# Crystals that contain aluminium compared by formation energy and volume per atom

Here we compare 15 crystals that contain aluminium. We calculate their formation energy and volume per atom with SevenNet-0, using SevenNet 0.13.0. The column of mean atomic mass needs no calculation. We read it off the formula.

```json
[
  {"crystal": "Al8Co3 (C2/m)", "formation energy (eV/atom)": -0.33, "volume per atom (Å³)": 13.37, "mean atomic mass (u)": 35.7},
  {"crystal": "LaYAl2O6 (R32)", "formation energy (eV/atom)": -3.32, "volume per atom (Å³)": 10.80, "mean atomic mass (u)": 37.8},
  {"crystal": "La2Al3BiO9 (Cmmm)", "formation energy (eV/atom)": -2.91, "volume per atom (Å³)": 10.97, "mean atomic mass (u)": 47.4},
  {"crystal": "AlAsN2O (Cc)", "formation energy (eV/atom)": -0.88, "volume per atom (Å³)": 14.18, "mean atomic mass (u)": 29.2},
  {"crystal": "AlMo (P2/m)", "formation energy (eV/atom)": -0.21, "volume per atom (Å³)": 15.83, "mean atomic mass (u)": 61.5},
  {"crystal": "Al2GaInSb4 (I-42m)", "formation energy (eV/atom)": -0.16, "volume per atom (Å³)": 31.72, "mean atomic mass (u)": 90.7},
  {"crystal": "AlIn3N4 (P3m1)", "formation energy (eV/atom)": -0.24, "volume per atom (Å³)": 14.65, "mean atomic mass (u)": 53.4},
  {"crystal": "AlGaInN3 (Cc)", "formation energy (eV/atom)": -0.62, "volume per atom (Å³)": 12.56, "mean atomic mass (u)": 42.3},
  {"crystal": "Al2SnPbO6 (I-42m)", "formation energy (eV/atom)": -2.01, "volume per atom (Å³)": 10.90, "mean atomic mass (u)": 47.6},
  {"crystal": "AlSn (WC type)", "formation energy (eV/atom)": 0.17, "volume per atom (Å³)": 25.23, "mean atomic mass (u)": 72.8},
  {"crystal": "TiAlNi2 (Heusler)", "formation energy (eV/atom)": -0.66, "volume per atom (Å³)": 12.77, "mean atomic mass (u)": 48.1},
  {"crystal": "AlGaCu2S4 (P-3m1)", "formation energy (eV/atom)": -0.53, "volume per atom (Å³)": 19.38, "mean atomic mass (u)": 44.0},
  {"crystal": "Sc2Al3InCd3O12 (Cm)", "formation energy (eV/atom)": -2.36, "volume per atom (Å³)": 12.39, "mean atomic mass (u)": 38.8},
  {"crystal": "TaAlO4 (Cmmm)", "formation energy (eV/atom)": -2.91, "volume per atom (Å³)": 10.59, "mean atomic mass (u)": 45.3},
  {"crystal": "YAlIr (Imma)", "formation energy (eV/atom)": -0.90, "volume per atom (Å³)": 18.53, "mean atomic mass (u)": 102.7}
]
```

We find the largest volume per atom for Al2GaInSb4, at 31.72 Å³, and the smallest volume per atom for TaAlO4, at 10.59 Å³. Crystals with a higher formation energy mostly have a larger volume per atom as well.

The tendency fails for Al8Co3 against YAlIr: the formation energy of Al8Co3 is higher (-0.33 eV/atom versus -0.90 eV/atom), and still its volume per atom is smaller (13.37 Å³ versus 18.53 Å³). The 3 crystals that contain gallium have a mean volume per atom of 21.22 Å³, while the others average 14.18 Å³.

Calculations of this kind do not tell us whether all of these crystals can be made. Some of them exist only on paper.